This table reports calculated bulk modulus, mean nearest-neighbour distance and elastic constant C33 for 11 crystals that contain carbon. All values come from MACE-MPA-0 calculations performed in MACE 0.3.16.

```
crystal             bulk modulus (GPa)  mean nearest-neighbour distance (Å)  C33 (GPa)
Nb2SbC (P6_3/mmc)                  195                                2.409        320
Zr2CO (P4/mmm)                     252                                2.316        488
HfW2Mo3C6 (P3m1)                   367                                2.190        691
HfTi2C3 (I4/mmm)                   244                                2.151        561
Ta4PtSnC4 (P3m1)                   124                                2.137        174
Ti2V2WC5 (R-3m)                    323                                2.121        473
HfV5CN5 (P3m1)                     274                                2.112        498
CrMoC2 (P4/mmm)                    324                                2.111        515
Al6P2C3 (R-3m)                     124                                2.095        297
TiZnCo6C2 (P4/mmm)                 212                                2.018        380
Si7PbC8 (P3m1)                     213                                1.927        485
```

- Averaged over the 3 crystals that contain hafnium, the bulk modulus is 295 GPa. The remaining crystals average 221 GPa.
- The data suggest a general tendency: where the elastic constant C33 is higher, the bulk modulus is usually higher too.
- One departure from the trend concerns HfTi2C3 and Ti2V2WC5. With 561 GPa against 473 GPa, HfTi2C3 has the higher elastic constant C33, but its bulk modulus (244 GPa) is lower than that of Ti2V2WC5 (323 GPa).